**Calculated volume per atom and density of crystals that contain sulfur**

This table covers 15 crystals that contain sulfur. Their volume per atom and density were calculated with PBEsol+D3(BJ)+ATM using GPAW. Only the formula is needed for the mean atomic mass, which is therefore not a result of the calculations.

```
crystal,structure,volume per atom (Å³),mean atomic mass (u),density (g/cm³)
PtS,P4_2/mmc,17.95,113.57,10.5
WSeS,P-3m1,17.73,98.29,9.2
PtS2,CdI2 type,16.30,86.40,8.8
ZrS,rock salt,16.70,61.64,6.1
SnSeS,P3m1,22.59,76.58,5.6
Cd2SeS,P3m1,25.58,83.96,5.5
CdS,wurtzite,24.03,72.23,5.0
Zn2SeS,P-4m2,20.23,60.45,5.0
MgCdS2,P4/mmm,18.17,50.21,4.6
ZnS,zinc blende,18.77,48.72,4.3
ZnS,wurtzite,18.79,48.72,4.3
MgS3,Pmm2,17.50,30.12,2.9
MgS,wurtzite,22.03,28.18,2.1
Na2S,antifluorite,21.88,26.01,2.0
Li2S,antifluorite,14.36,15.31,1.8
```

The density ranges from 1.8 g/cm³ for Li2S to 10.5 g/cm³ for PtS. In most cases, a crystal whose mean atomic mass is higher also has a higher density. Compared with ZrS, Cd2SeS has a higher mean atomic mass, 83.96 u against 61.64 u. Even so, its density of 5.5 g/cm³ is lower than that of ZrS, 6.1 g/cm³. Density is mean atomic mass over volume per atom. The atoms of Cd2SeS are heavier than those of ZrS, but each takes up 25.58 Å³ rather than 16.70 Å³, so Cd2SeS ends up less dense. The 3 crystals that contain magnesium have a mean density of 3.2 g/cm³. The others average 5.7 g/cm³.